PBEsol calculations in VASP 6.6.1 gave the distance to the site's neighbours, change in volume per atom and maximum gap near the Fermi level listed here for 8 point defects in crystals that contain phosphorus.

```
crystal    crystal structure                                                              defect  mean distance to neighbours (Å)  change in volume (%)  max. gap near the Fermi level (eV)
Al5As4P                I-4m2                                          Be-doped, cell of 50 atoms                            2.271                 -1.09                               1.247
GaIn2P3                 P3m1                                          Zn-doped, cell of 36 atoms                            2.408                 -0.33                               0.506
AlInAsP                  R3m  Ge-doped, +3% biaxial strain in the (0001) plane, cell of 28 atoms                            2.556                  0.44                               0.728
Ga3As2P                 Pmm2                                           S-doped, cell of 24 atoms                            2.462                  0.61                               0.500
AlP                 wurtzite                                          Si-doped, cell of 36 atoms                            2.424                  0.69                               1.513
GaIn3P4                  R3m                                                            6.25% Se                            2.651                  1.60                               0.319
CaAgPO4                 Cmcm                                          Hg-doped, cell of 28 atoms                            2.565                  1.96                               1.412
Ga2InAsP2               P3m1                                          Se-doped, cell of 24 atoms                            2.631                  2.38                               0.337
```

In distance to the site's neighbours, the table spanned 2.271 Å (Be-doped Al5As4P) to 2.651 Å (GaIn3P4 with 6.25% Se). In most pairs of crystals, the one with the larger distance to the site's neighbours also had the larger change in volume per atom. Against this tendency, Ge-doped AlInAsP had a larger distance to the site's neighbours than Si-doped AlP (2.556 Å and 2.424 Å) but a smaller change in volume per atom (0.44 % and 0.69 %). The distance to the site's neighbours was almost equal for Ge-doped AlInAsP and Hg-doped CaAgPO4, at 2.556 Å and 2.565 Å, while the change in volume per atom differed clearly, at 0.44 % and 1.96 %.